# Calculated density of states near the Fermi level, formation energy and band gap of crystals that contain selenium

Calculated values of density of states near the Fermi level, formation energy and band gap for 12 crystals that contain selenium are collected in the table. The calculations used PBEsol in VASP.

```
crystal,DOS within 0.2 eV of the Fermi level (states/eV per atom),formation energy (eV/atom),band gap (eV)
Cd4SnSe5 (R-3m),0.127,-0.48,0.0
PtTeSe (P3m1),0.340,-0.41,0.0
Ni6SiSe2 (I4mm),0.559,-0.39,0.0
ZnCuSe2 (R3m),0.477,-0.36,0.0
Co2NiSe4 (C2/m),0.641,-0.35,0.0
Pd3TeSe5 (P31m),0.401,-0.34,0.0
GaIn2Te2Se (P3m1),0.389,-0.30,0.0
Zn2HgSe3 (Immm),0.382,-0.28,0.0
GaCu2AgSe4 (I-42m),0.633,-0.25,0.0
Ge2SnTe2Se (P-3m1),0.029,-0.19,0.0
AgAsSe2 (R-3m),0.162,-0.09,0.0
CdFeTeSe (R3m),1.158,-0.02,0.0
```

With -0.02 eV/atom, CdFeTeSe has the highest formation energy in the table, while Cd4SnSe5 has the lowest, -0.48 eV/atom. In this table the density of states near the Fermi level and the formation energy show no clear relation.